This table collects the elastic constant C12 and effective hole mass of 10 crystals that contain sulfur. Each value was calculated in the unnamed code with LDA.

| crystal | C12 (GPa) | hole mass (mₑ) |
|---|---|---|
| TeSO6 (R-3) | -7.56 | 2.20 |
| Cs2RbTaS8 (I-42m) | 19.17 | 1.38 |
| ScAlGa2S6 (R3) | 81.57 | 1.13 |
| YNbSiGeS8 (I-4m2) | 31.39 | 1.04 |
| LiBiSO (P4/nmm) | 68.48 | 0.86 |
| TiSnS4 (I-4) | 10.84 | 0.71 |
| BiPS4 (I-4) | 43.86 | 0.60 |
| Mg6TeSe3S2 (P3m1) | 43.00 | 0.47 |
| Zn6TeSe3S2 (P3m1) | 53.01 | 0.26 |
| GaInSeS (R3m) | 28.11 | 0.20 |

Here the elastic constant C12 varies without clear regard to the effective hole mass. Calculations of this kind do not show whether all of these crystals can be made, and some of them exist only on paper.